## Point defects in crystals that contain tellurium, change in volume per atom and distance to the site's neighbours

Calculated change in volume per atom and distance to the site's neighbours for 11 point defects in crystals that contain tellurium (r2SCAN+rVV10, VASP).

<table>
<tr><th>crystal</th><th>crystal structure</th><th>defect</th><th>change in volume (%)</th><th>mean distance to neighbours (Å)</th></tr>
<tr><td>NbWTe2S2</td><td>P-6m2</td><td>12.5% P</td><td>−0.491</td><td>2.4561</td></tr>
<tr><td>NbWTe3S</td><td>P3m1</td><td>As-doped, cell of 24 atoms</td><td>−1.394</td><td>2.5468</td></tr>
<tr><td>ZnHg3Te4</td><td>P-4m2</td><td>16.7% Cu</td><td>−4.808</td><td>2.5484</td></tr>
<tr><td>Pb2Bi2Te5</td><td>P-3m1</td><td>12.5% Ga</td><td>−0.658</td><td>2.6136</td></tr>
<tr><td>Sb2Te3</td><td>R-3m</td><td>16.7% Si</td><td>−7.138</td><td>2.6677</td></tr>
<tr><td>TaW3Te4Se4</td><td>P3m1</td><td>Sb-doped, cell of 36 atoms</td><td>−0.404</td><td>2.7602</td></tr>
<tr><td>Ge2Sb2Te5</td><td>P-3m1</td><td>20% As</td><td>−7.638</td><td>2.8333</td></tr>
<tr><td>SiTe2</td><td>CdI2 type</td><td>Cd-doped, cell of 27 atoms</td><td>1.400</td><td>2.8979</td></tr>
<tr><td>SnSb2Te4</td><td>R-3m</td><td>Al-doped, cell of 28 atoms</td><td>−2.152</td><td>2.9445</td></tr>
<tr><td>GeBi2Te4</td><td>R3m</td><td>25% As</td><td>−8.989</td><td>2.9891</td></tr>
<tr><td>Ge4TeSe2S</td><td>Pm</td><td>I-doped, cell of 32 atoms</td><td>−0.491</td><td>3.0251</td></tr>
</table>

Range of change in volume per atom: from −8.989 % for GeBi2Te4 with 25% As up to 1.400 % for Cd-doped SiTe2. The change in volume per atom does not follow the distance to the site's neighbours in any obvious way across these crystals.